# Computed elastic constant C12, maximum zone-centre phonon frequency without LO shift and band gap for a set of crystals of space group R3

We calculate the elastic constant C12, maximum zone-centre phonon frequency without LO shift and band gap of 8 crystals of space group R3 with LDA, using the unnamed plane-wave code, and collect the results in the table below. You do not need a calculation for the mean atomic mass, since the formula already gives it.

```
crystal,mean atomic mass (u),C12 (GPa),"max. phonon at Γ, no LO shift (cm⁻¹)",band gap (eV)
YAl3O6,27,169.7,764.1,5.196
ScAlGa2O6,31,184.2,694.5,3.979
Si11Ge,32,54.2,504.2,0.269
Si11Sn,36,52.3,505.2,0.245
ScAlGa2S6,40,81.6,380.2,1.274
KNaTaNbO6,43,80.8,942.7,2.268
NaTaNbCuO6,46,169.1,889.2,0.868
ScAlGa2Se6,69,65.8,295.1,0.625
```

The elastic constant C12 is highest for ScAlGa2O6, at 184.2 GPa, and lowest for Si11Sn, at 52.3 GPa. In general, a larger band gap goes with a higher elastic constant C12 in this table.

The tendency breaks for KNaTaNbO6 and NaTaNbCuO6. With 2.268 eV against 0.868 eV, the band gap of KNaTaNbO6 is larger, yet its elastic constant C12 (80.8 GPa) is lower than that of NaTaNbCuO6 (169.1 GPa). The 4 crystals that contain oxygen have a mean elastic constant C12 of 150.9 GPa. The others average 63.5 GPa.

These calculations do not tell us whether all of these crystals can be made. Some of them exist only on paper.